Calculations with RPBE in SIESTA give the mean nearest-neighbour distances of the 9 crystals of four elements shown in the table. The mean atomic mass is not a result of the calculations. It follows directly from the chemical formula.

```
crystal            mean atomic mass (u)  mean nearest-neighbour distance (Å)
Mg3In3SiGe (P1)                   64.76                                 2.85
Al2Ga2BiAs3 (Pm)                  78.39                                 2.55
BeCd3Se2S2 (P3m1)                 71.04                                 2.47
Pd4PtRuSi3 (Pm)                   89.56                                 2.45
VCo2Ni2Si3 (Pm)                   46.31                                 2.32
Ba3ZrTi2O9 (Cmmm)                 49.53                                 2.19
ZrHf2TiO8 (P1)                    52.01                                 2.01
Li2BiAsF12 (P-1)                  32.86                                 1.96
Ti2MnCdO6 (R-3)                   35.91                                 1.96
```

A larger mean nearest-neighbour distance mostly goes with a higher mean atomic mass in this table. An exception: Mg3In3SiGe has a larger mean nearest-neighbour distance than Pd4PtRuSi3 (2.85 Å and 2.45 Å), but the mean atomic mass of Mg3In3SiGe, 64.76 u, is lower than that of Pd4PtRuSi3, 89.56 u.